Table of formation energy, band gap and density: crystals of three elements

For 13 crystals of three elements, the formation energy, band gap and density were calculated with r2SCAN+rVV10 using VASP, and the table gives the results.

```
crystal,formation energy (eV/atom),band gap (eV),density (g/cm³)
ZnBeS2 (P3m1),-1.09,3.51,3.41
ScBN2 (Pmma),-1.05,0.62,3.47
Mg3GeO4 (Cm),-2.46,2.58,4.12
Si4Ge11Sn (Pm),0.05,0.22,4.72
CsReO4 (I4_1/amd),-1.99,4.56,5.14
MgSn5O6 (P4mm),-1.62,0.51,5.71
Ga2HgSe4 (I-4),-0.59,1.38,6.08
Ga2Sn2Te5 (P-3m1),-0.23,0.00,6.42
TiPbC2 (P3m1),0.56,0.00,6.83
TaMo3Te8 (Imm2),-0.32,0.00,7.90
ZrNi4Cu (F-43m),-0.35,0.00,8.81
LaAuO3 (cubic perovskite),-1.66,0.00,9.13
PtTeO (P3m1),-0.33,0.00,11.39
```

In most pairs, the crystal with the larger band gap has the lower density. The tendency fails for CsReO4 and ScBN2. Although CsReO4 has the larger band gap, 4.56 eV against 0.62 eV, its density of 5.14 g/cm³ is higher than the 3.47 g/cm³ of ScBN2. Split by whether they contain tellurium, the crystals differ in mean density: 8.57 g/cm³ for those 3, 5.74 g/cm³ for the others.